Densities of states near the Fermi level of crystals that contain indium

For 8 crystals that contain indium, densities of states near the Fermi level as calculated with PBE+rVV10L using VASP. The structures used had been relaxed with PBE. Mean atomic mass comes from the formula alone.

```
crystal           structure  mean atomic mass (u)  DOS within 0.2 eV of the Fermi level (states/eV per atom)
In2SN                  R-3m                    69                                                       0.25
In2TeN                 R-3m                    93                                                       0.39
InAu                 P4/mmm                   156                                                       0.31
KInPd          half-Heusler                    87                                                       0.53
In2SeN                 R-3m                    81                                                       0.25
AlInO3     cubic perovskite                    38                                                       0.27
Ca2LiInO4            P4/mmm                    33                                                       0.12
In2Pb           cubic Laves                   146                                                       0.50
```

Mostly, a crystal with a higher mean atomic mass also has a higher density of states near the Fermi level. An exception is InAu: its mean atomic mass is higher than that of KInPd (156 u against 87 u), yet its density of states near the Fermi level is lower (0.31 states/eV per atom against 0.53 states/eV per atom). KInPd has the highest density of states near the Fermi level (0.53 states/eV per atom), and Ca2LiInO4 has the lowest density of states near the Fermi level (0.12 states/eV per atom).